**Data: band gap, mean nearest-neighbour distance and ionisation energy of films with (101) faces**

Below are band gap, mean nearest-neighbour distance and ionisation energy for 11 films with (101) faces. The values were computed with PBEsol, using VASP 6.6.1.

```
crystal,crystal structure,film,band gap (eV),mean nearest-neighbour distance (Å),ionisation energy (eV)
ZrGeO4(101),I4_1/a,13.3 Å,3.405,1.828,6.13
TiO2(101),–,"10 Å, O at the surface",2.094,1.841,6.75
NaReO4(101),I4_1/a,9.8 Å,3.709,1.855,7.13
LiMgN(101),P4_2/mmc,5.8 Å,1.123,2.083,3.30
Bi2SeO2(101),I4/mmm,3.7 Å,1.700,2.277,5.14
PtS(101),P4_2/mmc,15.1 Å,0.396,2.277,5.41
Pt3SeS2(101),–,"9 Å, Se at the surface",0.153,2.282,5.19
ZnGa2TeS3(101),–,"9 Å, Te at the surface",1.522,2.297,5.44
SrFe2As2(101),I4/mmm,3.7 Å,0.264,2.435,4.54
ZnIn2Se4(101),I-42m,5.1 Å,1.389,2.516,6.19
InTlSe2(101),I4/mcm,7.8 Å,1.310,2.685,4.96
```

Of the crystals listed, NaReO4(101) has the largest band gap and Pt3SeS2(101) the smallest. In most cases, the higher the ionisation energy, the larger the band gap. The tendency does not hold for Pt3SeS2(101) and LiMgN(101). Although the ionisation energy of Pt3SeS2(101) (5.19 eV) is higher than that of LiMgN(101) (3.30 eV), its band gap (0.153 eV) is smaller than that of LiMgN(101) (1.123 eV).